# Results for crystals of space group Imm2: formation energy and shear modulus

This section reports formation energy and shear modulus of 13 crystals of space group Imm2, computed with PBEsol in VASP.

| crystal | formation energy (eV/atom) | shear modulus (GPa) |
|---|---|---|
| B7As2P3N2 | -0.1491 | 154 |
| Ta2SeC | -0.4113 | 150 |
| YSc3InN5 | -1.5558 | 130 |
| TiMoP2 | -1.0108 | 111 |
| SiGeSn2O8 | -1.9517 | 98 |
| Al2GaP3 | -0.5142 | 48 |
| In2BAsP2 | -0.0614 | 45 |
| Al5As2P3 | -0.5135 | 43 |
| Al2InAsP2 | -0.4032 | 38 |
| Al3SbAsP | -0.3258 | 36 |
| Al2Ga3Sb4As | -0.1448 | 32 |
| In2Se3 | -0.4754 | 13 |
| Na3P2NO6 | -1.4961 | 10 |

The shear modulus ranges from 10 GPa for Na3P2NO6 to 154 GPa for B7As2P3N2. Within this set, the shear modulus does not follow the formation energy in any evident way.